### Band gap, ionisation energy and electron affinity for a set of films with (110) faces

In this exercise we work with 9 films with (110) faces, whose band gap, ionisation energy and electron affinity were computed at the PBE level in VASP 6.6.1.

```
crystal             crystal structure                    film  band gap (eV)  ionisation energy (eV)  electron affinity (eV)
Si(110)                          Ia-3        11.8 Å, H-capped            0.2                     4.4                    4.20
Al3As2P(110)                        –  12 Å, P at the surface            1.0                     5.4                    4.34
BiVO4(110)                   I4_1/amd                  10.5 Å            2.5                     7.7                    5.11
Sr3Ca6BiAs2P3(110)                  –  9 Å, As at the surface            0.2                     3.4                    3.23
SnS2(110)                       I-42d                  10.9 Å            1.5                     6.6                    5.06
CsI(110)                    rock salt                   8.3 Å            3.2                     5.0                    1.76
Y2Sc2InN5(110)                 I4/mmm                   4.8 Å            1.0                     3.3                    2.30
ZnS(110)                  zinc blende                   9.6 Å            2.3                     6.1                    3.72
GaCuTe2(110)                    I-42d                   6.5 Å            0.5                     4.9                    4.41
```

- Reading down the column, BiVO4(110) has the highest ionisation energy, 7.7 eV, and Y2Sc2InN5(110) the lowest, 3.3 eV.
- Next, set ionisation energy against band gap. On the whole, the crystals with a higher ionisation energy are those with a larger band gap.
- SnS2(110) runs against this trend. Its ionisation energy is higher than that of CsI(110) (6.6 eV against 5.0 eV), yet its band gap is smaller (1.5 eV against 3.2 eV).
- Likewise, compare Si(110) with Y2Sc2InN5(110). The ionisation energy of Si(110) is higher (4.4 eV versus 3.3 eV), and still its band gap of 0.2 eV is smaller than that of Y2Sc2InN5(110), which is 1.0 eV.